**Copper-doped crystals: computed distance to the site's neighbours and change in volume per atom**

We calculated the distance to the site's neighbours and change in volume per atom of 14 copper-doped crystals. The method was MACE-MPA-0, and the program was MACE. The results are in the table.

```
crystal     crystal structure                      defect  mean distance to neighbours (Å)  change in volume (%)
CoNiPt2Si4                 Pm  Cu-doped, cell of 32 atoms                           2.5583                  0.63
Al7Co                   P-6m2  Cu-doped, cell of 32 atoms                           2.4965                  0.80
Mg2TiGeO6                  R3  Cu-doped, cell of 40 atoms                           2.1288                  0.07
ZnSiN2                   P3m1  Cu-doped, cell of 36 atoms                           1.9938                 -0.96
Mg2ZnS3                  Immm  Cu-doped, cell of 30 atoms                           2.5905                  0.79
La2GaIn                P4/mmm  Cu-doped, cell of 32 atoms                           3.2380                 -0.56
WO3                    P6/mmm  Cu-doped, cell of 24 atoms                           1.9485                 -0.77
MnCo2Ge               Heusler  Cu-doped, cell of 32 atoms                           2.4938                 -0.29
Rh                        fcc  Cu-doped, cell of 27 atoms                           2.7063                 -0.46
Al6Co                  I4/mmm  Cu-doped, cell of 35 atoms                           2.5183                  0.84
Al3CoPtRu                P4mm  Cu-doped, cell of 24 atoms                           2.7520                 -0.48
V3Co                    Pm-3n  Cu-doped, cell of 32 atoms                           2.6487                  0.71
CrMo3N4                 P-6m2  Cu-doped, cell of 32 atoms                           2.1590                  0.61
MnCo                CsCl type  Cu-doped, cell of 32 atoms                           2.5284                  0.89
```

Knowing the distance to the site's neighbours did not help to predict the change in volume per atom here. The two were not clearly related. The mean change in volume per atom was 0.44 % for the 7 crystals that contain cobalt. It was -0.18 % for all other crystals.